We start with a table of 14 crystals that contain zirconium. Its columns show the density and volume per atom, each calculated with the unnamed plane-wave code at the PBE+D3(BJ) level.

```
crystal              density (g/cm³)  volume per atom (Å³)
Ba2ZrHfO6 (P4/mmm)              7.21                 14.75
ZrVS4 (P-3m1)                   3.93                 19.04
ZrPtS4 (P2/m)                   5.82                 19.72
SrZrBr2O2 (P4mm)                5.08                 20.20
ZrS2 (Pa-3)                     4.16                 20.67
ZrTaTeS3 (P3m1)                 6.46                 21.23
Zr3Hf4TiS16 (P-3m1)             5.03                 21.32
Zr3SnS8 (Imm2)                  4.12                 21.78
Zr5Se3S7 (P3m1)                 4.50                 22.55
ZrSnSeS3 (P3m1)                 4.72                 22.57
Zr3Se4S2 (C2/m)                 5.11                 23.62
ZrHf2Se5S (Cm)                  6.75                 23.92
Zr2Te3Se (P-3m1)                6.37                 28.00
ZrI5 (Cmcm)                     5.48                 36.68
```

The volume per atom ranges from 14.75 Å³ for Ba2ZrHfO6 up to 36.68 Å³ for ZrI5. If you compare the volume per atom with the density, you will not find any clear pattern here. To find the density, divide the mean atomic mass by the volume per atom. If the mass is in u and the volume in Å³, multiply the result by 1.6605 to convert it to g/cm³. Although Zr3Se4S2 and ZrHf2Se5S are almost level in volume per atom (23.62 Å³ against 23.92 Å³), the density of Zr3Se4S2 is 5.11 g/cm³ and that of ZrHf2Se5S is 6.75 g/cm³.